We calculated the formation energy and volume per atom of 7 crystals of four elements with PBEsol, running the calculations in VASP. The table gathers the results.

```
crystal	formation energy (eV/atom)	volume per atom (Å³)
Si6GeSn3C2 (P3)	0.1887	19.138
MnFeCo9Pt (P3m1)	0.0452	10.994
ZnHg2PbTe4 (Amm2)	-0.1412	35.562
Al2BAsP2 (I-4m2)	-0.2190	17.977
Ag6AsPO8 (P23)	-0.8505	13.739
Al4TeSeO2 (Fmm2)	-0.9239	22.383
Sr5Ta2Nb2O15 (P-3m1)	-3.0977	13.178
```

Start by finding the ends of the range. ZnHg2PbTe4 has the largest volume per atom in the table, 35.562 Å³, and MnFeCo9Pt has the smallest volume per atom, 10.994 Å³. Plotting formation energy against volume per atom for these crystals would give no clear trend.